# Point defects in crystals that contain silicon: computed change in volume per atom and maximum atomic spin moment

Listed below are the change in volume per atom and maximum atomic spin moment of 6 point defects in crystals that contain silicon. The values were calculated with VASP at the optPBE-vdW level.

```
crystal    crystal structure                      defect  change in volume (%)  max. spin moment of an atom (μB)
SiO2                   I-42d                    6.25% Fe                  0.53                             3.083
CaSiO3      cubic perovskite  Bi-doped, cell of 40 atoms                  9.26                             0.286
ZrCo2Si2              I4/mmm   V-doped, cell of 25 atoms                 -1.30                             1.292
FeCo2Si              Heusler  Ge-doped, cell of 32 atoms                  0.66                             2.755
SiS2               CdI2 type  Nb-doped, cell of 27 atoms                  2.42                             0.477
MgCu2SiS4             Pmn2_1  Sb-doped, cell of 32 atoms                  3.60                             0.122
```

A larger change in volume per atom is generally accompanied by a smaller maximum atomic spin moment, although the trend is not strict. One counterexample is found in SiO2 with 6.25% Fe, whose change in volume per atom is larger than that of V-doped ZrCo2Si2 (0.53 % against -1.30 %) while its maximum atomic spin moment is larger (3.083 μB against 1.292 μB).